## Computed band gaps of crystals of space group Cm that contain sulfur

Here are 9 crystals of space group Cm that contain sulfur with their band gaps. None of these numbers were measured. They come from LAK calculations run in VASP. Before these calculations, the structures had been relaxed with PBE+D3(BJ). No calculation went into the mean atomic mass. The formula determines it.

| crystal | band gap (eV) | mean atomic mass (u) |
|---|---|---|
| Sn5Se7S3 | 1.199 | 83 |
| ZrHfSeS3 | 1.067 | 74 |
| W2Se3S | 1.054 | 106 |
| W3MoSe4S4 | 1.007 | 91 |
| Bi2Sb2Te3S3 | 0.433 | 114 |
| Ga2Sb2Te3S3 | 0.240 | 86 |
| Sb2As2Te3S3 | 0.198 | 87 |
| In2Sb2Te3S3 | 0.190 | 95 |
| Ta2PdSe2S4 | 0.000 | 84 |

Sn5Se7S3 has the largest band gap in the table, at 1.199 eV. Ta2PdSe2S4 has the smallest, at 0.000 eV. There is no obvious pattern between the mean atomic mass and the band gap in these data.